# Results for crystals that contain germanium: volume per atom and density

For 17 crystals that contain germanium, the volume per atom and density were computed at the rigid-ion Morse level with LAMMPS. The table gives the results. Unlike the other columns, the mean atomic mass comes from the formula and not from the calculations.

| crystal | structure | volume per atom (Å³) | mean atomic mass (u) | density (g/cm³) |
|---|---|---|---|---|
| Li2GeO3 | Cmc2_1 | 11.0 | 22.4 | 3.386 |
| Mg4SiGeO8 | P3m1 | 11.1 | 23.3 | 3.484 |
| Si3GeO8 | P3 | 17.6 | 23.7 | 2.238 |
| SiGeO4 | Pmn2_1 | 8.9 | 27.5 | 5.141 |
| Ti3GeO8 | P3m1 | 22.6 | 28.7 | 2.105 |
| Ti3GeO8 | Cmmm | 10.2 | 28.7 | 4.674 |
| TiSiGe2O8 | Cmmm | 9.4 | 29.1 | 5.144 |
| Ca2TiGeO6 | P4/mmm | 11.0 | 29.7 | 4.497 |
| TiGe2O6 | C2/c | 12.9 | 32.1 | 4.122 |
| MgZnGeO4 | I2_12_12_1 | 12.2 | 32.3 | 4.402 |
| Sc2ZnGeO6 | P-6m2 | 11.5 | 32.4 | 4.674 |
| Zr2SiGeO8 | P3m1 | 25.0 | 34.3 | 2.272 |
| ZrGe3O8 | Cm | 11.4 | 36.4 | 5.322 |
| ZrGe3O8 | P2/c | 11.2 | 36.4 | 5.398 |
| ZrGeSn2O8 | I-4 | 11.0 | 44.1 | 6.669 |
| GeSn3O8 | Cmmm | 11.3 | 46.4 | 6.830 |
| BaGeO3 | P6_3/mmc | 14.7 | 51.6 | 5.847 |

The mean atomic mass and the density tend to move together. Where the mean atomic mass is higher, the density is mostly higher too. Compare Zr2SiGeO8 and SiGeO4: the mean atomic mass is 34.3 u for Zr2SiGeO8 and 27.5 u for SiGeO4, while the density is 2.272 g/cm³ and 5.141 g/cm³. Against the tendency, the density of Zr2SiGeO8 is lower.

Zr2SiGeO8 is less dense than SiGeO4 although its atoms are heavier. The reason is that they take up more room: 25.0 Å³ per atom against 8.9 Å³. A similar mean atomic mass does not guarantee a similar density. Ti3GeO8 (P3m1) and TiSiGe2O8 have mean atomic masses of 28.7 u and 29.1 u but densities of 2.105 g/cm³ and 5.144 g/cm³. Of all entries, GeSn3O8 has the highest density, 6.830 g/cm³, and Ti3GeO8 (P3m1) the lowest, 2.105 g/cm³.